# Table of maximum atomic spin moment and density of states near the Fermi level for films with (111) faces

This table gives the maximum atomic spin moment and density of states near the Fermi level for 9 films with (111) faces. The values come from calculations with PBEsol, done in FLEUR. Before these calculations, the structures were relaxed with PBE.

```
crystal         crystal structure                     film  max. spin moment of an atom (μB)  DOS within 0.2 eV of the Fermi level (states/eV per atom)
MnNi3(111)             Cu3Au type                    8.2 Å                               3.6                                                      1.138
MnZn3(111)             Cu3Au type                    4.4 Å                               3.4                                                      0.557
Fe3Pd(111)             Cu3Au type                    8.6 Å                               2.9                                                      1.225
Co3Cu2(111)                     –  10 Å, Cu at the surface                               1.7                                                      0.846
Ni3Pt(111)                      –   8 Å, Pt at the surface                               0.8                                                      1.723
Ni3Pd(111)                      –   8 Å, Ni at the surface                               0.8                                                      1.838
Ni2Pd(111)                      –  12 Å, Pd at the surface                               0.8                                                      1.516
Ni(111)                       fcc                    4.1 Å                               0.7                                                      2.000
Ni3Cu3Pd2(111)                  –   8 Å, Cu at the surface                               0.6                                                      1.271
```

Crystals with a higher density of states near the Fermi level mostly have a smaller maximum atomic spin moment. There are exceptions. Compare Ni3Pd(111) with Ni3Cu3Pd2(111). The density of states near the Fermi level is higher for Ni3Pd(111) (1.838 states/eV per atom) than for Ni3Cu3Pd2(111) (1.271 states/eV per atom). Still, the maximum atomic spin moment of Ni3Pd(111) is larger, at 0.8 μB against 0.6 μB.

The mean density of states near the Fermi level is 1.581 states/eV per atom for the 6 crystals that contain nickel. It is 0.876 states/eV per atom for the remaining crystals. Of all crystals in the table, Ni(111) has the highest density of states near the Fermi level, at 2.000 states/eV per atom. The lowest density of states near the Fermi level belongs to MnZn3(111), at 0.557 states/eV per atom.